# Crystals of two elements: maximum zone-centre phonon frequency without LO shift, minimum optical phonon frequency and density of states near the Fermi level

We calculated the maximum zone-centre phonon frequency without LO shift, minimum optical phonon frequency and density of states near the Fermi level of 10 crystals of two elements with HSE06, using the unnamed code. The values are collected below.

```
crystal  structure  max. phonon at Γ, no LO shift (cm⁻¹)  min. optical phonon at Γ (cm⁻¹)  DOS within 0.2 eV of the Fermi level (states/eV per atom)
BaGe2    CdI2 type                                 220.3                           101.05                                                        0.1
TaAl3       I4/mmm                                 364.2                           165.16                                                        0.1
TiSi          Pnma                                 472.9                           177.19                                                        0.2
Al2Ir        P-62m                                 444.7                            98.56                                                        0.2
Pt2W        I4/mmm                                 184.0                            46.93                                                        0.2
LaGe2     I4_1/amd                                 217.6                            64.27                                                        0.3
Al7Ir         Cmmm                                 389.8                            89.37                                                        0.3
PtRu        P4/nmm                                 254.1                            95.25                                                        0.6
Ta5Mo3      P4/mmm                                 242.1                           -27.11                                                        0.8
Zr3Ag       I4/mmm                                 189.5                            67.05                                                        1.0
```

There is a general tendency for the minimum optical phonon frequency to be higher in crystals where the maximum zone-centre phonon frequency without LO shift is higher. An exception appears with Al7Ir, whose maximum zone-centre phonon frequency without LO shift of 389.8 cm⁻¹ exceeds that of BaGe2 (220.3 cm⁻¹). Its minimum optical phonon frequency, 89.37 cm⁻¹, is nevertheless lower than that of BaGe2, 101.05 cm⁻¹. At the two ends of the minimum optical phonon frequency range are TiSi, with 177.19 cm⁻¹, and Ta5Mo3, with -27.11 cm⁻¹. The table lists imaginary phonon frequencies as negative numbers. Where one appears, the structure is not stable in this form.